Calculated minimum direct gaps of crystals that contain oxygen

The values in the table were not taken from experiment but calculated with TPSS in VASP 6.6.1: they gave the minimum direct gaps of 9 crystals that contain oxygen. We took the crystal structures as previously relaxed with PBEsol. Only the mean atomic mass was independent of the calculations, being fixed by the formula of each crystal.

\begin{tabular}{lrrr}
\hline
crystal & structure & mean atomic mass (u) & minimum direct gap (eV) \\
\hline
ScAlO3 & R32 & 24.0 & 4.75 \\
Si2GeSnO8 & Cmm2 & 31.3 & 2.61 \\
SnSiO3 & R-3 & 39.0 & 3.24 \\
Nb2Cd2O7 & Fd-3m & 47.5 & 2.46 \\
BaNi2Sb2O8 & R-3 & 48.2 & 0.52 \\
PbSO3 & P2\_1/m & 57.5 & 3.49 \\
BaZr2PbO6 & Amm2 & 62.3 & 3.46 \\
Ba2YTaO6 & P4/mmm & 64.1 & 2.70 \\
BaSrO2 & R-3m & 64.2 & 2.66 \\
\hline
\end{tabular}

Reading down the column, we found the largest minimum direct gap for ScAlO3 (4.75 eV) and the smallest minimum direct gap for BaNi2Sb2O8 (0.52 eV). In this table, the minimum direct gap and the mean atomic mass showed no clear relation to each other. Nearly equal minimum direct gaps did not mean similar mean atomic masses: Si2GeSnO8 and BaSrO2, at 2.61 eV and 2.66 eV, had mean atomic masses of 31.3 u and 64.2 u. Averaged over the 4 crystals that contain barium, the minimum direct gap was 2.33 eV. The remaining crystals averaged 3.31 eV.